Crystals that contain oxygen: refractive index at 193 nm, reflectance at 589 nm, extinction coefficient at 193 nm and volume per atom

The table lists 20 crystals that contain oxygen together with their refractive index at 193 nm, reflectance at 589 nm, extinction coefficient at 193 nm and volume per atom, calculated with r2SCAN in VASP.

| crystal | refractive index at 193 nm | reflectance at 589 nm (%) | extinction coefficient at 193 nm | volume per atom (Å³) |
|---|---|---|---|---|
| BaSrSb2O6 (Cm) | 2.28 | 32 | 0.8 | 14.791 |
| BaPdPb2O4 (I4/mmm) | 1.31 | 30 | 1.9 | 16.798 |
| ScTaSn2O6 (Fm-3m) | 2.00 | 24 | 2.3 | 13.365 |
| TaAlSn2O6 (Fm-3m) | 1.60 | 24 | 2.3 | 11.899 |
| Ta2PdO6 (P4_2/mnm) | 1.89 | 22 | 1.1 | 11.998 |
| PbO2 (rutile) | 1.70 | 19 | 0.8 | 14.184 |
| Ba2TaAsO6 (Fm-3m) | 1.96 | 19 | 1.4 | 14.272 |
| Sc2AlAg3O6 (C2/m) | 1.40 | 18 | 1.0 | 12.845 |
| BaSrAs2O6 (Cm) | 2.14 | 18 | 0.4 | 15.005 |
| Ba2ZrTiO6 (P4/mmm) | 2.35 | 17 | 1.0 | 13.808 |
| Rb2KNb3O9 (P3m1) | 1.01 | 16 | 0.7 | 13.472 |
| NaNbO3 (P4mm) | 1.08 | 16 | 1.4 | 12.450 |
| BaSnO3 (cubic perovskite) | 2.62 | 14 | 0.5 | 14.148 |
| GaCd2AgO4 (I-4) | 1.86 | 13 | 0.6 | 15.044 |
| SrCaZr2O6 (P4/mmm) | 2.55 | 13 | 1.5 | 14.114 |
| SrCaSn2O6 (P4/mmm) | 2.56 | 11 | 0.5 | 13.237 |
| BaSrBi2O6 (Cm) | 2.15 | 10 | 1.1 | 16.157 |
| Ba2NbSnO6 (Fm-3m) | 1.58 | 9 | 0.9 | 14.946 |
| TiFeO3 (R-3) | 1.98 | 8 | 1.2 | 10.297 |
| BaSrP2O6 (Cm) | 1.80 | 8 | 0.4 | 15.576 |

Within this table, the refractive index at 193 nm and the extinction coefficient at 193 nm show no clear relation. Of the crystals listed, 3 contain niobium. Their mean refractive index at 193 nm is 1.22, while that of the others is 2.01. A similar refractive index at 193 nm does not imply a similar extinction coefficient at 193 nm. For SrCaZr2O6 and SrCaSn2O6 the refractive index at 193 nm is 2.55 and 2.56, while the extinction coefficient at 193 nm is 1.5 and 0.5. For BaSrP2O6 1.80, BaSrAs2O6 2.14, BaSrSb2O6 2.28, BaSrBi2O6 2.15, in which one element moves down its group, the refractive index at 193 nm shows no uniform trend.